# Results for films with (11-20) faces: net spin moment per atom and density of states near the Fermi level

All values in the table come from r2SCAN calculations in VASP, and they cover the net spin moment per atom and density of states near the Fermi level of 7 films with (11-20) faces. Relaxation of the structures was done earlier, with PBE.

```
crystal         crystal structure   film  net moment per atom (μB)  DOS within 0.2 eV of the Fermi level (states/eV per atom)
CdNiSe2(11-20)                R3m  4.1 Å                      0.26                                                       0.45
FePd(11-20)                  R-3m  5.4 Å                      1.72                                                       0.67
FeCo(11-20)               WC type  5.0 Å                      2.45                                                       0.83
FeNi(11-20)                  R-3m  7.6 Å                      1.85                                                       0.87
CoNiPd(11-20)                P3m1  5.3 Å                      1.01                                                       0.89
Co2Ir(11-20)            CdI2 type  6.6 Å                      1.51                                                       0.97
PrHg2(11-20)               P6/mmm  5.1 Å                      1.30                                                       1.59
```

PrHg2(11-20) has the highest density of states near the Fermi level in the table, at 1.59 states/eV per atom, and CdNiSe2(11-20) the lowest, at 0.45 states/eV per atom. For these crystals, the density of states near the Fermi level does not follow the net spin moment per atom in any obvious way.